A table of germanium vacancies with their defect formation energy, outward shift of the neighbours and maximum shift of a host atom

In this exercise we look at 12 germanium vacancies. For each one, the defect formation energy, outward shift of the neighbours and maximum shift of a host atom were calculated with MACE-MPA-0, using MACE.

```
crystal     crystal structure                                                                              defect  defect formation energy (eV)  mean outward shift of neighbours (Å)  max. shift of a host atom (Å)
Ge11C                    P3m1                                        Ge vacancy (site 11 of 11), cell of 35 atoms                          1.88                                -0.375                          0.405
SiGeSn                   P3m1                                Ge vacancy (next to 1 Ge and 3 Sn), cell of 23 atoms                          0.93                                -0.350                          0.398
Si3Ge5                  P-42m  Ge vacancy (next to 4 Ge), −1% biaxial strain in the (001) plane, cell of 31 atoms                          2.07                                -0.332                          0.333
SiGe                     Pmma                                                        Ge vacancy, cell of 31 atoms                          2.28                                -0.298                          0.408
Si4Ge                      C2                                                        Ge vacancy, cell of 29 atoms                          2.59                                -0.286                          0.295
GeSb2Te3Se                  –                                                 Ge vacancy, sheet, cell of 27 atoms                          1.02                                -0.077                          0.185
FeGe                    P2_13                                                        Ge vacancy, cell of 31 atoms                          1.28                                -0.047                          0.181
HfZn2Ge                P4/mmm                                                        Ge vacancy, cell of 31 atoms                          1.62                                -0.042                          0.089
Ge2SiN4                P2_1/m                                          Ge vacancy (site 1 of 2), cell of 27 atoms                          9.04                                 0.007                          0.151
SiGe3O8                  Immm                                          Ge vacancy (site 1 of 2), cell of 35 atoms                         10.35                                 0.061                          0.124
HfGeO4                 I4_1/a                                                        Ge vacancy, cell of 23 atoms                         10.55                                 0.154                          0.165
HfTiGe2O8                Immm                                                        Ge vacancy, cell of 35 atoms                         10.03                                 0.204                          0.428
```

Reading down the outward shift of the neighbours column, the Ge vacancy in HfTiGe2O8 has the largest value at 0.204 Å, and the Ge vacancy in Ge11C has the smallest at -0.375 Å. Now compare outward shift of the neighbours with defect formation energy. On the whole, the crystals with a larger outward shift of the neighbours are also the ones whose defect formation energy is higher. An exception appears with the Ge vacancy in GeSb2Te3Se and the Ge vacancy in Ge11C. Although the Ge vacancy in GeSb2Te3Se has the larger outward shift of the neighbours (-0.077 Å against -0.375 Å), its defect formation energy of 1.02 eV is lower than the 1.88 eV of the Ge vacancy in Ge11C. Among the crystals, 3 contain oxygen. Their outward shift of the neighbours averages 0.140 Å, and that of the other crystals averages -0.200 Å.